The following table gives the lattice parameter a and net spin moment per atom of 10 crystals of space group I4/mmm that contain germanium, as calculated with PBEsol in VASP.

```
crystal   a (Å)  net moment per atom (μB)
RuGe2      3.29                     0.078
MnAgGe     3.73                     1.026
BaMnGe2    3.83                     0.000
NdCo2Ge2   3.93                     0.705
SmCo2Ge2   3.93                     1.167
GdFe2Ge2   3.98                     1.292
LaMn2Ge2   4.00                     0.755
GdTiGe     4.00                     2.857
CeCu2Ge2   4.10                     0.081
CeAg2Ge2   4.23                     0.156
```

The net spin moment per atom was largest for GdTiGe, at 2.857 μB, and smallest for BaMnGe2, at 0.000 μB. Within this set of crystals, the lattice parameter a and the net spin moment per atom showed no clear connection. Although the lattice parameter a of GdFe2Ge2, 3.98 Å, was close to that of GdTiGe, 4.00 Å, their net spin moment per atom differed markedly, at 1.292 μB and 2.857 μB.